Below are 9 crystals of space group R3m with their density of states near the Fermi level, c-axis phonon-limited resistivity at 300 K, bulk modulus and c-axis product of resistivity and mean free path. We computed them with PBEsol, using the unnamed code.

| crystal | DOS within 0.2 eV of the Fermi level (states/eV per atom) | c-axis phonon-limited resistivity at 300 K (μΩ cm) | bulk modulus (GPa) | c-axis product of resistivity and mean free path (×10⁻¹⁶ Ω m²) |
|---|---|---|---|---|
| WMoC | 0.48 | 16.34 | 319.16 | 11.5 |
| TaWC | 0.51 | 20.15 | 293.03 | 9.4 |
| NbAlC | 0.21 | 24.07 | 191.46 | 25.4 |
| TaMoN | 0.59 | 32.23 | 302.20 | 9.1 |
| V2GeC | 0.66 | 33.12 | 202.97 | 13.9 |
| BaNiCu2 | 0.56 | 43.43 | 64.94 | 31.8 |
| Ti2SiN | 0.32 | 52.72 | 194.64 | 61.2 |
| AlInSbN | 0.23 | 57.86 | 70.74 | 56.9 |
| WMoGe | 0.58 | 80.69 | 204.06 | 17.3 |

Of all crystals here, WMoC has the highest bulk modulus (319.16 GPa) and BaNiCu2 the lowest bulk modulus (64.94 GPa). Where the c-axis product of resistivity and mean free path is larger, the bulk modulus is usually lower. Compare Ti2SiN and BaNiCu2. Ti2SiN has a larger c-axis product of resistivity and mean free path (61.2 ×10⁻¹⁶ Ω m², against 31.8 ×10⁻¹⁶ Ω m² for BaNiCu2), but a higher bulk modulus (194.64 GPa, against 64.94 GPa). The 3 crystals that contain molybdenum have a mean bulk modulus of 275.14 GPa. For the others, the mean is 169.63 GPa.